# Values of outward shift of the neighbours, maximum shift of a host atom and density of states near the Fermi level for niobium vacancies

Values of outward shift of the neighbours, maximum shift of a host atom and density of states near the Fermi level are given for 20 niobium vacancies. They were obtained from r2SCAN calculations run in VASP.

| crystal | crystal structure | defect | mean outward shift of neighbours (Å) | max. shift of a host atom (Å) | DOS within 0.4 eV of the Fermi level (states/eV per atom) |
|---|---|---|---|---|---|
| Nb3Sn | Pm-3n | Nb vacancy, cell of 31 atoms | 0.021 | 0.06 | 0.99 |
| ZrTiNbN3 | I4mm | Nb vacancy, cell of 29 atoms | 0.052 | 0.15 | 0.31 |
| Nb3Al | Pm-3n | Nb vacancy, cell of 31 atoms | 0.021 | 0.16 | 1.07 |
| Nb3Bi | Pm-3n | Nb vacancy, cell of 31 atoms | 0.007 | 0.11 | 0.64 |
| Nb3Sb | Pm-3n | Nb vacancy, cell of 31 atoms | 0.005 | 0.05 | 0.63 |
| TiNbMoSi6 | P2 | Nb vacancy, cell of 35 atoms | -0.071 | 0.16 | 0.32 |
| Nb3Pt | Pm-3n | Nb vacancy, cell of 31 atoms | -0.029 | 0.10 | 0.93 |
| NbAl3 | I4/mmm | Nb vacancy, cell of 35 atoms | -0.027 | 0.12 | 0.20 |
| TiNbB4 | P6/mmm | Nb vacancy, cell of 23 atoms | -0.038 | 0.04 | 0.17 |
| Nb3Ga2 | P4/mbm | Nb vacancy (6-fold site), cell of 29 atoms | -0.180 | 0.31 | 0.49 |
| NbMo2 | CdI2 type | Nb vacancy, cell of 26 atoms | -0.051 | 0.11 | 0.64 |
| NbO | Pm-3m | Nb vacancy, cell of 23 atoms | 0.029 | 0.07 | 0.33 |
| TaNbN | P31m | Nb vacancy, cell of 26 atoms | 0.056 | 0.14 | 0.36 |
| Ti4Nb3Al9 | P4/mmm | Nb vacancy (site 2 of 2), cell of 31 atoms | -0.035 | 0.07 | 0.61 |
| Nb6AlGa | Pm-3 | Nb vacancy, cell of 31 atoms | 0.011 | 0.23 | 1.06 |
| TaNb3O8 | Cmmm | Nb vacancy (site 2 of 2), cell of 23 atoms | 0.155 | 0.30 | 0.22 |
| NbVC | P3m1 | Nb vacancy, cell of 26 atoms | 0.075 | 0.08 | 0.55 |
| TaNb2VO8 | Cmm2 | Nb vacancy (site 2 of 2), cell of 23 atoms | 0.210 | 0.40 | 0.20 |
| HfTiNb2Si4 | R3m | Nb vacancy (site 1 of 2), cell of 31 atoms | -0.164 | 0.19 | 0.47 |
| HfNbC2 | R-3m | Nb vacancy, cell of 27 atoms | 0.099 | 0.11 | 0.22 |

Of the crystals listed, the Nb vacancy in TaNb2VO8 has the largest outward shift of the neighbours (0.210 Å) and the Nb vacancy in Nb3Ga2 the smallest (-0.180 Å). No clear relation between density of states near the Fermi level and outward shift of the neighbours appears in this table. The 3 crystals that contain tantalum have a mean outward shift of the neighbours of 0.140 Å, the remaining ones -0.016 Å.